**Crystals of the CsCl type: elastic constant C12, shear modulus, elastic constant C11 and elastic constant C44**

All entries are calculated values: the elastic constant C12, shear modulus, elastic constant C11 and elastic constant C44 of 12 crystals of the CsCl type, computed with PW91 using SIESTA 5.4.2.

<table>
<tr><th>crystal</th><th>C12 (GPa)</th><th>shear modulus (GPa)</th><th>C11 (GPa)</th><th>C44 (GPa)</th></tr>
<tr><td>LiMg</td><td>22.70</td><td>20.1</td><td>40.13</td><td>35</td></tr>
<tr><td>LiHg</td><td>29.66</td><td>28.7</td><td>64.94</td><td>40</td></tr>
<tr><td>AlIr</td><td>197.01</td><td>93.1</td><td>303.36</td><td>135</td></tr>
<tr><td>LaAg</td><td>51.19</td><td>10.2</td><td>57.03</td><td>22</td></tr>
<tr><td>ZrCu</td><td>117.41</td><td>30.6</td><td>146.33</td><td>50</td></tr>
<tr><td>CuPd</td><td>147.92</td><td>41.9</td><td>168.44</td><td>96</td></tr>
<tr><td>LiAg</td><td>43.43</td><td>16.9</td><td>54.99</td><td>33</td></tr>
<tr><td>MgAu</td><td>84.42</td><td>41.4</td><td>127.82</td><td>64</td></tr>
<tr><td>FeCo</td><td>157.54</td><td>97.0</td><td>276.98</td><td>134</td></tr>
<tr><td>TiAu</td><td>131.13</td><td>23.2</td><td>137.15</td><td>64</td></tr>
<tr><td>MgAg</td><td>57.61</td><td>30.8</td><td>85.52</td><td>52</td></tr>
<tr><td>ZnAg</td><td>100.76</td><td>20.7</td><td>104.90</td><td>59</td></tr>
</table>

With 97.0 GPa, FeCo has the highest shear modulus of all entries, whereas the shear modulus of LaAg, 10.2 GPa, is the lowest. Elastic constant C44 and shear modulus are positively correlated in this set: crystals whose elastic constant C44 is higher mostly have a higher shear modulus. The trend does not hold for TiAu and MgAg. Although the elastic constant C44 of TiAu, 64 GPa, is higher than that of MgAg, 52 GPa, the shear modulus of TiAu (23.2 GPa) is lower than that of MgAg (30.8 GPa). Separating the 4 crystals that contain silver from the others gives mean shear moduli of 19.6 GPa and 47.0 GPa, respectively.